For 9 crystals of three elements we computed the maximum atomic spin moments at the PBEsol level in CP2K. The results are given in the following table. The crystal structures used here had been relaxed beforehand with LDA. The mean atomic mass in the table comes straight from the formula, not from the calculations.

| crystal | structure | max. spin moment of an atom (μB) | mean atomic mass (u) |
|---|---|---|---|
| LiCrO2 | C2/m | 2.834 | 22.7 |
| NaCrO2 | C2/m | 2.933 | 26.7 |
| CuSnO3 | R-3 | 0.622 | 46.1 |
| Fe3CoNi8 | P2/m | 2.940 | 58.0 |
| CoNiCu2 | P4mm | 1.620 | 61.2 |
| CrAuO2 | C2/m | 2.885 | 70.2 |
| MnGaSn | P4/nmm | 2.361 | 81.1 |
| FePd6Si | P4/mmm | 3.476 | 90.3 |
| CoPd6Si | P4/mmm | 0.000 | 90.7 |

The maximum atomic spin moment is largest for FePd6Si (3.476 μB) and smallest for CoPd6Si (0.000 μB). For this set of crystals, knowing the maximum atomic spin moment tells us little about the mean atomic mass.

The mean maximum atomic spin moment is 2.884 μB for the group of 3 crystals that contain chromium, against 1.837 μB outside that group. With maximum atomic spin moments of 2.933 μB and 2.940 μB, NaCrO2 and Fe3CoNi8 are almost level, but the mean atomic mass separates them clearly: 26.7 u against 58.0 u.